**Calculated minimum direct gap, Debye temperature and shear modulus of crystals that contain aluminium**

The table lists the minimum direct gap, Debye temperature and shear modulus of 11 crystals that contain aluminium, calculated with PBEsol in VASP. Whether each of these crystals can actually be made is not established by such calculations. Some are known only on paper.

\begin{tabular}{lrrrr}
\hline
crystal & structure & minimum direct gap (eV) & elastic Debye temperature (K) & shear modulus (GPa) \\
\hline
Sc2AlInN4 & C2/m & 1.777 & 722.1 & 128.96 \\
Na2AlGaO4 & C2/m & 4.029 & 687.0 & 86.57 \\
Y3AlO6 & R3 & 4.648 & 529.3 & 70.69 \\
YAl2GaN4 & Cm & 2.658 & 514.2 & 56.93 \\
NbAlPb2O6 & Fm-3m & 2.607 & 479.6 & 95.65 \\
Al4GaAs3N2 & I-4m2 & 0.985 & 450.4 & 51.00 \\
Al4SbAs3 & Amm2 & 0.682 & 348.6 & 35.98 \\
Al3GaSb2As2 & Amm2 & 0.390 & 311.4 & 33.74 \\
Al3GaSb4 & Pm & 0.503 & 270.7 & 28.70 \\
LiAlCd2Te4 & I-42m & 1.541 & 171.5 & 13.29 \\
CsAlSe2 & Fd-3m & 0.570 & 135.7 & 6.35 \\
\hline
\end{tabular}

A higher Debye temperature is, for most entries, accompanied by a larger minimum direct gap. Compared with Y3AlO6, Sc2AlInN4 combines a higher Debye temperature (722.1 K versus 529.3 K) with a smaller minimum direct gap (1.777 eV versus 4.648 eV), contrary to the tendency stated above. The comparison of Al4SbAs3 with LiAlCd2Te4 also departs from the trend. Although the Debye temperature of Al4SbAs3 is higher (348.6 K compared with 171.5 K), its minimum direct gap of 0.682 eV is smaller than the 1.541 eV found for LiAlCd2Te4. The minimum direct gap ranges from 0.390 eV for Al3GaSb2As2 to 4.648 eV for Y3AlO6. For the crystals that contain oxygen, 3 in number, the minimum direct gap averages 3.761 eV. The others average 1.138 eV.